Below are the transverse speed of sound and longitudinal speed of sound of 8 crystals that contain magnesium. The values come from BLYP+D3(BJ) calculations done in SIESTA, not from measurement.

| crystal | transverse speed of sound (km/s) | longitudinal speed of sound (km/s) |
|---|---|---|
| Mg3Bi2 (P-3m1) | 1.8 | 3.4 |
| Mg2ZnCdTe4 (P3m1) | 1.6 | 3.5 |
| Mg2ZnCdSe4 (P3m1) | 1.9 | 4.1 |
| Mg3Sb2 (P-3m1) | 2.4 | 4.4 |
| Mg3TeSeS (Imm2) | 2.1 | 4.6 |
| MgTe (rock salt) | 2.9 | 4.7 |
| Mg3As2 (P-3m1) | 3.0 | 5.4 |
| Mg2Si (antifluorite) | 5.1 | 8.1 |

The transverse speed of sound and the longitudinal speed of sound broadly follow each other in this table: where one is higher, the other is mostly higher. An example that does not fit is Mg3Bi2, whose transverse speed of sound (1.8 km/s) is higher than that of Mg2ZnCdTe4 (1.6 km/s), although its longitudinal speed of sound (3.4 km/s) is lower than that of Mg2ZnCdTe4 (3.5 km/s).